The following 8 crystals that contain sulfur were calculated with PBEsol. The program was VASP 6.6.1. The table shows their density of states near the Fermi level and formation energy.

\begin{tabular}{lrrr}
\hline
crystal & structure & DOS within 0.2 eV of the Fermi level (states/eV per atom) & formation energy (eV/atom) \\
\hline
In2Co3S2 & R-3m & 0.71 & -0.41 \\
Co3Pb2S2 & R-3m & 0.61 & -0.27 \\
NiCuSe2S2 & P2/m & 0.54 & -0.21 \\
Sn3P2S3 & P-62m & 0.51 & 0.17 \\
In4Se3S & Pm-3m & 0.51 & -0.43 \\
MgCuS2 & C2/m & 0.42 & -0.73 \\
HgPbTeS & Pmm2 & 0.09 & -0.20 \\
Al3GaS4 & I-42m & 0.07 & -0.49 \\
\hline
\end{tabular}

No clear connection between the formation energy and the density of states near the Fermi level can be seen here. Among these crystals, the density of states near the Fermi level of In2Co3S2 is highest, namely 0.71 states/eV per atom. That of Al3GaS4 is lowest, namely 0.07 states/eV per atom.